### Calculated volume per atom and band gap of crystals that contain zinc

Calculated values of volume per atom and band gap follow for 10 crystals that contain zinc. Method: r2SCAN. Program: GPAW 26.7.0.

```
crystal    structure  volume per atom (Å³)  band gap (eV)
ZnAg            R-3m                  15.8            0.0
HgZnTe2         P3m1                  31.8            0.5
ZnCdSe2          R3m                  25.6            1.2
ZnCdSe2         P3m1                  25.6            1.2
Mg2ZnN2        P-3m1                  11.3            1.3
MgZnCd4S6       P3m1                  23.9            1.9
ZnSe            P3m1                  22.6            1.9
MgZnO2          Cmmm                  12.3            2.6
ZnCO3           R-3c                   9.3            4.4
ZnSiO3           R-3                   9.0            4.7
```

- As a rule, though with exceptions, a crystal with a larger band gap here has a smaller volume per atom.
- One exception: ZnCdSe2 (R3m) has a larger band gap than ZnAg, 1.2 eV against 0.0 eV, but a larger volume per atom, 25.6 Å³ against 15.8 Å³.
- Among the crystals, the 3 that contain oxygen average 3.9 eV in band gap. The others average 1.1 eV.